## Data brief: density, formation energy and volume per atom of crystals that contain zirconium

The density, formation energy and volume per atom of 11 crystals that contain zirconium were computed at the PBE level with Quantum ESPRESSO 7.5. The table below gives the results. The mean atomic mass in the table was not a calculated result but followed from the formula.

```
crystal       structure  density (g/cm³)  formation energy (eV/atom)  volume per atom (Å³)  mean atomic mass (u)
Zr3Si5C8           P3m1              4.2                      −0.037                 12.68                  31.9
MgZrO3           I4/mcm              4.3                      −2.736                 12.71                  32.7
ZrTiO4             P2/c              4.3                      −3.222                 13.12                  33.8
BaSc2ZrO6           R32              5.1                      −3.174                 13.56                  41.4
BaZrSe3        P6_3/mmc              5.3                      −1.617                 28.97                  93.1
ZrHf2MoO8            P2              6.6                      −2.992                 14.00                  56.0
ZrTiNbN3           I4mm              6.9                      −1.471                 10.93                  45.7
Zr2WMoN4          P-6m2              8.3                      −0.839                 12.89                  64.8
ZrHfPb2O6            Cm              8.7                      −2.477                 14.85                  78.0
ZrRu          CsCl type              9.1                      −0.643                 17.52                  96.1
Zr2Hf2Ni7Ge6       Fmmm              9.2                      −0.597                 14.70                  81.5
```

- Of all entries, BaZrSe3 gave the largest volume per atom (28.97 Å³) and ZrTiNbN3 the smallest (10.93 Å³).
- A larger volume per atom tended to go with a higher mean atomic mass.
- MgZrO3 (volume per atom 12.71 Å³, mean atomic mass 32.7 u) and ZrTiNbN3 (volume per atom 10.93 Å³, mean atomic mass 45.7 u) did not fit: the crystal with the larger volume per atom had the lower mean atomic mass.
- The volume per atom hardly differed between ZrTiO4 (13.12 Å³) and Zr2WMoN4 (12.89 Å³), while the mean atomic mass did: 33.8 u against 64.8 u.